For 11 point defects in crystals that contain arsenic I calculated the outward shift of the neighbours and maximum shift of a host atom with PBE, running the calculations in VASP 6.6.1. The results are in the table that follows.

```
crystal,crystal structure,defect,mean outward shift of neighbours (Å),max. shift of a host atom (Å)
GaIn2Sb2As,Pm,"In vacancy (site 2 of 4), cell of 23 atoms",-0.337,0.434
GaAs,zinc blende,"As vacancy, cell of 31 atoms",-0.220,0.220
GaIn2As2P,P3m1,"Ga-on-In antisite (next to 4 As), cell of 24 atoms",-0.124,0.160
K2Be2AsP,P-6m2,"Be-on-As antisite, cell of 24 atoms",0.016,0.016
Al3Ga2Sb4As,R3m,"Sb vacancy (site 2 of 4), cell of 29 atoms",-0.352,0.380
AlInSbAs,R3m,"Sb-on-As antisite, −1.2% biaxial strain in the (0001) plane, cell of 28 atoms",0.138,0.168
Ga3As2P,P3m1,"As vacancy (site 1 of 4), cell of 35 atoms",-0.243,0.383
Y4AsClO4,P2/m,"O vacancy (site 2 of 2), cell of 29 atoms",0.053,0.077
GaIn4AsP4,R3m,"As-on-P antisite (site 3 of 4), cell of 30 atoms",0.068,0.071
Ga3SbAs2,P3m1,"Ga vacancy (site 2 of 6), cell of 35 atoms",-0.176,0.280
In6Sb5As,P-4m2,"As-on-Sb antisite (site 1 of 3), cell of 24 atoms",-0.130,0.133
```

Of all the crystals here, the In vacancy in GaIn2Sb2As has the largest maximum shift of a host atom (0.434 Å), while the Be-on-As antisite in K2Be2AsP has the smallest (0.016 Å). On the whole, the maximum shift of a host atom is smaller where the outward shift of the neighbours is larger, though not in every case. The Sb-on-As antisite in AlInSbAs and the Be-on-As antisite in K2Be2AsP go against this: with 0.138 Å against 0.016 Å, the Sb-on-As antisite in AlInSbAs has the larger outward shift of the neighbours, while its maximum shift of a host atom (0.168 Å) is larger than that of the Be-on-As antisite in K2Be2AsP (0.016 Å). Of the crystals in the table, 7 contain gallium. Their mean maximum shift of a host atom is 0.275 Å, while the others average 0.099 Å.